For 12 point defects in crystals that contain germanium I have computed the outward shift of the neighbours and maximum shift of a host atom with LDA, using SIESTA. The results are collected in the table below.

\begin{tabular}{lrrrr}
\hline
crystal & crystal structure & defect & mean outward shift of neighbours (Å) & max. shift of a host atom (Å) \\
\hline
SiGeO4 & Cmmm & Si-on-Ge antisite, −2.25\% biaxial strain in the (001) plane, cell of 24 atoms & -0.07 & 0.089 \\
Ge2Sb2Te5 & P-3m1 & Sb-on-Te antisite (next to 6 Ge), cell of 36 atoms & -0.08 & 0.083 \\
Zn3GeO4 & R3m & Zn vacancy (3-fold site), cell of 31 atoms & 0.02 & 1.791 \\
Ge2SnS3 & P3m1 & Ge vacancy (site 2 of 2), cell of 23 atoms & 0.09 & 0.166 \\
Zn4SiGeO8 & I-4 & O vacancy (next to 1 Si), cell of 27 atoms & -0.14 & 0.391 \\
Ge2SeS & – & Ge vacancy (5-fold site), sheet, cell of 35 atoms & 0.03 & 0.160 \\
Mg5Ge & R32 & Mg vacancy (next to 3 Ge and 9 Mg), cell of 23 atoms & -0.04 & 0.259 \\
SiGe5N8 & R-3m & N vacancy (next to 4 Ge), cell of 27 atoms & -0.03 & 0.164 \\
Mg2Ge & antifluorite & Mg-on-Ge antisite, cell of 24 atoms & 0.06 & 0.064 \\
Ge2SnTe2Se & P3m1 & Sn vacancy, cell of 23 atoms & 0.06 & 0.293 \\
Mg8SiGe3 & Pm-3m & Mg vacancy, cell of 23 atoms & 0.03 & 0.119 \\
GaTlGe2Te2 & R3m & Te vacancy (next to 3 Tl), cell of 23 atoms & -0.20 & 0.988 \\
\hline
\end{tabular}

The outward shift of the neighbours ranges from -0.20 Å for the Te vacancy in GaTlGe2Te2 to 0.09 Å for the Ge vacancy in Ge2SnS3. For these crystals, outward shift of the neighbours and maximum shift of a host atom seem to vary independently of one another.